Computed electron affinity and minimum direct gap for sheets that contain selenium

Using the unnamed code with r2SCAN, the electron affinity and minimum direct gap were computed for 8 sheets that contain selenium. The table below summarises the results. Relaxation of the crystal structures had been carried out beforehand with PBE+D3(BJ).

```
crystal            form  electron affinity (eV)  minimum direct gap (eV)
GeSeS      single layer                    5.83                     0.37
ZrSe3          2 layers                    5.26                     0.61
Hf2Se3S    single layer                    5.05                     0.96
TiPtSnSe6  single layer                    4.93                     0.80
PtSe2      single layer                    4.38                     1.81
Sb2TeSeS       3 layers                    4.71                     0.68
HfSe2          3 layers                    5.63                     1.25
In2SeS         2 layers                    4.62                     1.68
```

Of the crystals in the table, GeSeS had the largest electron affinity, at 5.83 eV, and PtSe2 the smallest, at 4.38 eV. The table showed a tendency for the minimum direct gap to be smaller in crystals where the electron affinity was larger. One exception was HfSe2, whose electron affinity of 5.63 eV was larger than the 4.71 eV of Sb2TeSeS, while its minimum direct gap, 1.25 eV, was larger than that of Sb2TeSeS, 0.68 eV.